**Crystals of three elements and their calculated density of states near the Fermi level and net spin moment per atom**

Each of the 9 crystals of three elements in the table was calculated with PBEsol using GPAW 26.7.0, and the columns give their density of states near the Fermi level and net spin moment per atom.

```
crystal,DOS within 0.2 eV of the Fermi level (states/eV per atom),net moment per atom (μB)
Cr2SeS (P3m1),0.6,2.0
VPt4Ge (P-6m2),0.9,0.2
V2SeO2 (I4_1md),0.8,0.5
Fe2PI (R-3m),1.0,0.5
Fe2TeO (R-3m),0.8,1.5
Co2PdPt (C2/m),1.1,1.1
Fe4Te3S (Pmm2),0.7,0.6
LaCoO3 (Imma),0.7,0.3
CoNiCu (P3m1),1.0,0.7
```

For these crystals, the density of states near the Fermi level and the net spin moment per atom appear to be unrelated. The net spin moment per atom ranges from 0.2 μB for VPt4Ge to 2.0 μB for Cr2SeS.